Calculated mean nearest-neighbour distance and ionisation energy of films that contain oxygen

Listed below are 9 films that contain oxygen with their mean nearest-neighbour distance and ionisation energy, calculated in SIESTA at the AM05 level.

```
crystal        crystal structure    film  mean nearest-neighbour distance (Å)  ionisation energy (eV)
SiO2(0001)                P3_121  10.9 Å                               1.6103                   8.426
GeO2(0001)                P3_221   7.6 Å                               1.7789                   8.096
MgZn3O4(010)                Amm2   7.8 Å                               1.8986                   5.278
LiTaO3(11-20)                R-3   5.3 Å                               1.9032                   6.954
Ta2ZnO6(001)            P4_2/mnm  13.7 Å                               1.9157                   7.022
Ta2O5(010)                  Cmmm  19.7 Å                               1.9291                   5.306
HfO2(110)               I4_1/amd   7.1 Å                               1.9802                   5.766
RbLaO2(11-20)               R-3m   3.8 Å                               2.3153                   3.017
BaO(110)               rock salt  11.7 Å                               2.5227                   2.010
```

The ionisation energy ranges from 2.010 eV for BaO(110) to 8.426 eV for SiO2(0001). Ordering the crystals by ionisation energy shows that the mean nearest-neighbour distance is generally smaller where the ionisation energy is higher. Ta2ZnO6(001) and MgZn3O4(010) depart from this tendency. The ionisation energy of Ta2ZnO6(001) is higher (7.022 eV against 5.278 eV), but its mean nearest-neighbour distance is larger (1.9157 Å against 1.8986 Å).